Table of crystals of space group Fm-3m with mean nearest-neighbour distance, maximum zone-centre phonon frequency without LO shift and minimum optical phonon frequency

9 crystals of space group Fm-3m, each with its mean nearest-neighbour distance, maximum zone-centre phonon frequency without LO shift and minimum optical phonon frequency. The numbers come from my PET-OMat-S calculations in UPET.

<table>
<tr><th>crystal</th><th>mean nearest-neighbour distance (Å)</th><th>max. phonon at Γ, no LO shift (cm⁻¹)</th><th>min. optical phonon at Γ (cm⁻¹)</th></tr>
<tr><td>InPb3</td><td>3.4273</td><td>63.72</td><td>44</td></tr>
<tr><td>YSn3</td><td>3.3126</td><td>102.14</td><td>64</td></tr>
<tr><td>NiCu6Pt</td><td>2.5863</td><td>258.59</td><td>89</td></tr>
<tr><td>TaNi3</td><td>2.5313</td><td>232.29</td><td>156</td></tr>
<tr><td>VWCl2F6</td><td>2.1891</td><td>722.46</td><td>42</td></tr>
<tr><td>SrRu2SnO6</td><td>2.1481</td><td>654.01</td><td>-221</td></tr>
<tr><td>Sr2FeOsO6</td><td>2.1395</td><td>784.12</td><td>-101</td></tr>
<tr><td>La2TiVO6</td><td>2.1232</td><td>729.74</td><td>-219</td></tr>
<tr><td>AlFeBi2O6</td><td>2.0490</td><td>760.34</td><td>-257</td></tr>
</table>

The mean nearest-neighbour distance is largest for InPb3, with 3.4273 Å, and smallest for AlFeBi2O6, with 2.0490 Å. The maximum zone-centre phonon frequency without LO shift and the mean nearest-neighbour distance tend to move in opposite directions here. Compare NiCu6Pt and TaNi3. The maximum zone-centre phonon frequency without LO shift of NiCu6Pt is higher (258.59 cm⁻¹ against 232.29 cm⁻¹), but its mean nearest-neighbour distance, 2.5863 Å, is larger than that of TaNi3, 2.5313 Å. I report imaginary phonon frequencies as negative numbers here. Any such entry shows that the structure is not stable as given. Calculations of this kind do not show whether all of these crystals can be made. Some exist only on paper.